Computed densities for crystals of space group Pm

For this table we took 9 crystals of space group Pm and ran r2SCAN calculations in the unnamed plane-wave code to get their densities. We did not compute the mean atomic mass. We just read it off the chemical formula.

<table>
<tr><th>crystal</th><th>mean atomic mass (u)</th><th>density (g/cm³)</th></tr>
<tr><td>AlGaIn2O6</td><td>42</td><td>6.27</td></tr>
<tr><td>TiTaNb3Ru5</td><td>101</td><td>10.86</td></tr>
<tr><td>Co2Ni2SiGe3</td><td>60</td><td>7.84</td></tr>
<tr><td>AlGaIn2P4</td><td>56</td><td>4.08</td></tr>
<tr><td>AlCu3Ag3Sn</td><td>82</td><td>8.81</td></tr>
<tr><td>Al6In2As5N3</td><td>51</td><td>4.57</td></tr>
<tr><td>MgMnCu4Si2S8</td><td>40</td><td>3.62</td></tr>
<tr><td>Si5Ge5SnC</td><td>53</td><td>4.31</td></tr>
<tr><td>CoNi2PdSi2Ge2</td><td>61</td><td>7.61</td></tr>
</table>

Of all the crystals, TiTaNb3Ru5 had the highest density, 10.86 g/cm³, and MgMnCu4Si2S8 had the lowest density, 3.62 g/cm³. On the whole, mean atomic mass and density moved together here. Where the mean atomic mass was higher, the density was mostly higher. Take AlGaIn2P4 and AlGaIn2O6. AlGaIn2P4 had a higher mean atomic mass (56 u vs. 42 u) but a lower density (4.08 g/cm³ vs. 6.27 g/cm³), which went against the trend. We saw that AlGaIn2P4 was less dense than AlGaIn2O6 despite its heavier atoms. They simply took up more room, at 22.9 Å³ per atom versus 11.2 Å³. When we split the table, the 3 crystals that contain indium averaged a density of 4.97 g/cm³ and the rest one of 7.17 g/cm³.